**Computed mean nearest-neighbour distance and band gap for crystals of space group P6_3/mcm**

The table below lists the mean nearest-neighbour distance and band gap of 10 crystals of space group P6_3/mcm, all calculated with LDA in CP2K.

| crystal | mean nearest-neighbour distance (Å) | band gap (eV) |
|---|---|---|
| AlB2N3 | 1.506 | 2.9 |
| ScB2N3 | 1.539 | 0.9 |
| InB2N3 | 1.553 | 2.3 |
| B2SbN3 | 1.563 | 0.1 |
| Ga2InN3 | 1.868 | 0.8 |
| Mn5Si3 | 2.255 | 0.0 |
| Zr5SiSb3 | 2.789 | 0.0 |
| Zr5Sb3As | 2.802 | 0.0 |
| Zr5GaSn3 | 2.817 | 0.0 |
| Zr5AlSn3 | 2.831 | 0.0 |

On the whole, mean nearest-neighbour distance and band gap pull in opposite directions here: where the mean nearest-neighbour distance is larger, the band gap is usually smaller. Exceptions exist. For InB2N3, the mean nearest-neighbour distance is 1.553 Å and the band gap 2.3 eV, for ScB2N3 they are 1.539 Å and 0.9 eV, so the mean nearest-neighbour distance of InB2N3 is larger while its band gap is larger. Expect the LDA band gaps to be on the small side compared with measured values.